## Tabulated change in volume per atom and distance to the site's neighbours for point defects in crystals that contain calcium

Each of the 12 point defects in crystals that contain calcium in the table has been treated with PET-OMat-S in UPET, and the change in volume per atom and distance to the site's neighbours given there are the results of these calculations.

| crystal | crystal structure | defect | change in volume (%) | mean distance to neighbours (Å) |
|---|---|---|---|---|
| SrCaTi2O6 | I-42m | 16.7% Cl | 20.3 | 2.63 |
| CaTi2S4 | P2/m | 12.5% Pb | 4.1 | 2.81 |
| CaNiGe | P4/nmm | In-doped, cell of 24 atoms | 2.6 | 2.69 |
| Ca2Mg4Bi3As | P3m1 | 8.33% In | 1.1 | 3.29 |
| CaTiGeO5 | C2/c | Ta-doped, cell of 32 atoms | 1.1 | 2.00 |
| RbCa2AsSe | I-4m2 | P-doped, cell of 25 atoms | 0.0 | 2.75 |
| BaCaTi2O6 | Amm2 | Pb-doped, cell of 40 atoms | -0.5 | 2.87 |
| CaAg2GeO4 | I-42m | N-doped, cell of 32 atoms | -0.6 | 1.83 |
| Ca2Cu6P5 | I4/mmm | Hf-doped, cell of 26 atoms | -1.1 | 3.08 |
| CaLiCu4 | Cmmm | 25% Zr, +0.5% biaxial strain in the (100) plane | -1.2 | 3.14 |
| CaF2 | fluorite | Mn-doped, cell of 24 atoms | -1.8 | 2.32 |
| BaCaF4 | R-3m | Lu-doped, cell of 24 atoms | -4.5 | 2.36 |

No clear relation between distance to the site's neighbours and change in volume per atom emerges from this table. Of the crystals listed, 4 contain titanium. Their mean change in volume per atom is 6.2 %, against -0.7 % for the remainder. At the upper end of the change in volume per atom values stands SrCaTi2O6 with 16.7% Cl with 20.3 %. The lower end is held by Lu-doped BaCaF4, with -4.5 %.